# Calculated substitution energy, change in volume per atom and maximum gap near the Fermi level for point defects in crystals that contain oxygen

Below are the substitution energy, change in volume per atom and maximum gap near the Fermi level of 11 point defects in crystals that contain oxygen. The calculations used LDA as implemented in Quantum ESPRESSO 7.5.

| crystal | crystal structure | defect | substitution energy (eV) | change in volume (%) | max. gap near the Fermi level (eV) |
|---|---|---|---|---|---|
| NbAlO4 | Cmmm | As-doped, cell of 24 atoms | 8.5 | 6.598 | 0.6 |
| SrO | rock salt | P-doped, cell of 32 atoms | 7.1 | 4.325 | 1.8 |
| Na4Br2O | I4/mmm | P-doped, cell of 35 atoms | 6.1 | 8.030 | 1.3 |
| Sc2AlInO6 | R3 | Ge-doped, cell of 40 atoms | 5.2 | 1.080 | 3.3 |
| ZrO2 | P4_2/nmc | Nb-doped, cell of 24 atoms | 3.4 | -0.795 | 3.6 |
| Al2O3 | C2/m | Ga-doped, cell of 30 atoms | 2.9 | 0.783 | 4.5 |
| GeO2 | P4_2/mnm | B-doped, cell of 24 atoms | 2.2 | -0.098 | 2.2 |
| SnSiO4 | Cmmm | In-doped, cell of 24 atoms | 2.0 | 1.183 | 2.5 |
| HfSn3O8 | C2/m | F-doped, cell of 24 atoms | 0.8 | 2.540 | 1.7 |
| TiSiO4 | Cmmm | Ta-doped, cell of 24 atoms | 0.8 | 1.850 | 1.1 |
| ZrTiPb2S2O4 | I4mm | Br-doped, cell of 30 atoms | 0.7 | 1.229 | 1.3 |

The change in volume per atom ranges from -0.795 % for Nb-doped ZrO2 to 8.030 % for P-doped Na4Br2O. The change in volume per atom and the maximum gap near the Fermi level tend to move in opposite directions: a larger change in volume per atom usually comes with a smaller maximum gap near the Fermi level. P-doped SrO and Br-doped ZrTiPb2S2O4 go against this tendency. P-doped SrO has the larger change in volume per atom (4.325 % against 1.229 %), yet its maximum gap near the Fermi level is larger: 1.8 eV against 1.3 eV.

Each defect is neutral, and its energy is taken relative to the pure elements, with which atoms are exchanged.